## Crystals of space group I4mm, lattice parameter c and minimum direct gap from calculation

Listed are 7 crystals of space group I4mm with their lattice parameter c and minimum direct gap, as calculated with vdW-DF-cx in SIESTA.

| crystal | c (Å) | minimum direct gap (eV) |
|---|---|---|
| InBiSO2 | 11.870 | 0.93 |
| HfWO5 | 9.542 | 1.45 |
| WSiO5 | 8.534 | 1.70 |
| ZrHfPb2O6 | 8.418 | 2.56 |
| ZrTiPb2O6 | 8.230 | 2.58 |
| ZrSnPb2O6 | 8.352 | 2.61 |
| SrLaGaO4 | 12.589 | 3.58 |

Here minimum direct gap gives no clear indication of lattice parameter c.